Record of mean nearest-neighbour distance and ionisation energy for single layers

For 10 single layers, the mean nearest-neighbour distance and ionisation energy were calculated with RPBE using SIESTA 5.4.2. The results are tabulated below.

| crystal | mean nearest-neighbour distance (Å) | ionisation energy (eV) |
|---|---|---|
| SnSe | 2.9287 | 4.2 |
| SnS | 2.7863 | 4.4 |
| SnO | 2.3032 | 4.8 |
| ZrSe2 | 2.7349 | 5.6 |
| Bi2As4Te3Se6 | 2.7863 | 5.6 |
| HfSe2 | 2.7167 | 5.6 |
| InTeI | 2.8171 | 6.0 |
| GaS | 2.3997 | 6.0 |
| CoCl2 | 2.4780 | 6.1 |
| CaPb3I8 | 3.2704 | 6.6 |

In this table, knowing the ionisation energy of a crystal said little about its mean nearest-neighbour distance. CaPb3I8 came out with the highest ionisation energy (6.6 eV), while SnSe had the lowest ionisation energy (4.2 eV). The mean ionisation energy was 4.5 eV among the 3 crystals that contain tin and 5.9 eV among the rest.